Calculations with PET-OMat-S in UPET 0.3.1 gave the volume per atom, elastic constant C12, formation energy and elastic constant C13 of the 13 crystals of three elements listed here.

| crystal | structure | volume per atom (Å³) | C12 (GPa) | formation energy (eV/atom) | C13 (GPa) |
|---|---|---|---|---|---|
| Ba3SeS2 | P-3m1 | 34.852 | 22 | -2.07 | 27.98 |
| CaMgSn2 | P4/mmm | 25.881 | 27 | -0.41 | 26.54 |
| LuMn2Sb2 | P-3m1 | 23.874 | 59 | -0.18 | 10.28 |
| ZrAgGe | I4/mmm | 18.754 | 109 | -0.47 | 57.89 |
| Ni4GeS8 | F-43m | 17.544 | 33 | -0.23 | 52.59 |
| TiTaW | P3m1 | 17.412 | 148 | 0.29 | 151.15 |
| Co3Pd3Sn2 | R-3m | 15.045 | 167 | -0.11 | 99.61 |
| Ga8P3N5 | P3m1 | 14.830 | 60 | -0.26 | 65.13 |
| TaNbCo6 | P4/mmm | 12.053 | 165 | -0.20 | 165.02 |
| ZrAlC2 | P4/mmm | 11.736 | 91 | -0.04 | 101.46 |
| TiTa2N3 | P-6 | 11.206 | 178 | -1.31 | 126.33 |
| MnFeCo2 | I-4m2 | 10.901 | 115 | 0.04 | 81.73 |
| TaV5N6 | P-6m2 | 9.040 | 162 | -1.19 | 157.02 |

No crystal in the table exceeded TaNbCo6 in elastic constant C13, which came to 165.02 GPa, and none fell below LuMn2Sb2, at 10.28 GPa. The table showed a tendency for crystals of higher elastic constant C13 to have a higher elastic constant C12. The tendency did not hold for TiTaW and Co3Pd3Sn2. With a higher elastic constant C13 (151.15 GPa against 99.61 GPa), TiTaW nevertheless had the lower elastic constant C12 of the two (148 GPa against 167 GPa). Although the elastic constant C13 of Co3Pd3Sn2 (99.61 GPa) was close to that of ZrAlC2 (101.46 GPa), the elastic constant C12 differed markedly between them, 167 GPa against 91 GPa. Taken separately, the 4 crystals that contain tantalum averaged 149.88 GPa in elastic constant C13, while the others averaged 58.13 GPa.